Calculated volume per atom and density for crystals of two elements

This table holds volume per atom and density for 11 crystals of two elements. The values come from PBEsol+D3(BJ) calculations in VASP 6.6.1. The mean atomic mass is not a calculated result but follows from the formula.

| crystal | mean atomic mass (u) | volume per atom (Å³) | density (g/cm³) |
|---|---|---|---|
| TaN (NiAs type) | 97.5 | 10.40 | 15.6 |
| HgTe (rock salt) | 164.1 | 25.98 | 10.5 |
| SbAs (R3m) | 98.3 | 23.76 | 6.9 |
| Sc2C (antifluorite) | 34.0 | 14.04 | 4.0 |
| LaRu2 (cubic Laves) | 113.7 | 17.70 | 10.7 |
| NaCl3 (Pm-3n) | 32.3 | 18.86 | 2.8 |
| KI (CsCl type) | 83.0 | 35.31 | 3.9 |
| CaNi2 (cubic Laves) | 52.5 | 14.10 | 6.2 |
| WC (rock salt) | 97.9 | 10.09 | 16.1 |
| TiB2 (P6/mmm) | 23.2 | 8.16 | 4.7 |
| CuI (P4/nmm) | 95.2 | 23.21 | 6.8 |

The mean atomic mass tends to be higher where the density is higher. One exception: WC has a higher density than HgTe (16.1 g/cm³ against 10.5 g/cm³), while its mean atomic mass is lower (97.9 u against 164.1 u). Despite heavier atoms, HgTe has the lower density. Each atom occupies 25.98 Å³ against 10.09 Å³ for WC, and since density is mean atomic mass over volume per atom, the larger volume explains the result. The density is highest for WC (16.1 g/cm³) and lowest for NaCl3 (2.8 g/cm³).